### Table of distance to the site's neighbours, change in volume per atom and density of states near the Fermi level for manganese-doped crystals

Listed here are 6 manganese-doped crystals with their distance to the site's neighbours, change in volume per atom and density of states near the Fermi level. These are calculated values, obtained with r2SCAN+rVV10 in the unnamed code, not measurements.

```
crystal  crystal structure                      defect  mean distance to neighbours (Å)  change in volume (%)  DOS within 0.4 eV of the Fermi level (states/eV per atom)
Nb                     bcc  Mn-doped, cell of 54 atoms                            2.749                 −0.82                                                      1.303
AlNi             CsCl type  Mn-doped, cell of 32 atoms                            2.469                  0.21                                                      0.481
TiB2                P6/mmm  Mn-doped, cell of 54 atoms                            2.372                 −0.12                                                      0.146
MoB2                  R-3m  Mn-doped, cell of 24 atoms                            2.288                 −1.89                                                      0.294
Nb2C             CdI2 type  Mn-doped, cell of 27 atoms                            2.159                 −1.10                                                      0.409
MoN                 P6_3mc  Mn-doped, cell of 32 atoms                            2.119                 −1.16                                                      0.381
```

Of the crystals listed, Mn-doped AlNi has the largest change in volume per atom, at 0.21 %, and Mn-doped MoB2 has the smallest change in volume per atom, at −1.89 %. As a rule, crystals with a larger change in volume per atom also have a larger distance to the site's neighbours, though the tendency is not strict. Mn-doped AlNi and Mn-doped Nb show an exception. The change in volume per atom is larger for Mn-doped AlNi (0.21 %, against −0.82 % for Mn-doped Nb), yet the distance to the site's neighbours of Mn-doped AlNi is smaller: 2.469 Å against 2.749 Å.